For each of 15 films with (0001) faces, the table gives band gap, ionisation energy and electron affinity. The values come from calculations with HSE06, carried out in VASP. All structures had been relaxed with PBEsol before these calculations.

| crystal | crystal structure | film | band gap (eV) | ionisation energy (eV) | electron affinity (eV) |
|---|---|---|---|---|---|
| Al2O3(0001) | – | 9 Å, Al at the surface | 6.47 | 7.91 | 1.4 |
| Li3Bi(0001) | P6_3/mmc | 8.5 Å | 1.42 | 3.30 | 1.9 |
| Ba3GaN3(0001) | – | 8 Å, Ga at the surface | 1.38 | 3.36 | 2.0 |
| LaCl3(0001) | P6_3/m | 6.5 Å | 5.43 | 7.67 | 2.2 |
| TiZnO3(0001) | R-3 | 9.2 Å | 4.90 | 7.56 | 2.7 |
| B6As(0001) | R-3m | 7.9 Å | 2.21 | 6.03 | 3.8 |
| Ge15As2N18(0001) | – | 8 Å, As at the surface | 2.05 | 6.34 | 4.3 |
| SiO2(0001) | P3_221 | 7.3 Å | 5.36 | 9.69 | 4.3 |
| Ge15P2N18(0001) | – | 8 Å, P at the surface | 2.15 | 6.54 | 4.4 |
| Ge3N4(0001) | – | 8 Å, N at the surface | 1.97 | 6.75 | 4.8 |
| Te(0001) | P3_121 | 11.9 Å | 0.46 | 5.38 | 4.9 |
| GeO2(0001) | P3_221 | 7.6 Å | 4.43 | 9.54 | 5.1 |
| SnO2(0001) | P3_221 | 8.3 Å | 3.35 | 8.56 | 5.2 |
| Sn3N4(0001) | P6_3/m | 5.2 Å | 0.95 | 6.32 | 5.4 |
| Al2S3(0001) | R-3c | 10.9 Å | 2.20 | 7.64 | 5.4 |

A higher ionisation energy mostly goes with a larger band gap in this set. An exception is Ge3N4(0001): its ionisation energy is higher than that of B6As(0001) (6.75 eV against 6.03 eV), but its band gap is smaller (1.97 eV against 2.21 eV). Te(0001) has the smallest band gap in the table, at 0.46 eV. The largest band gap, 6.47 eV, is found for Al2O3(0001).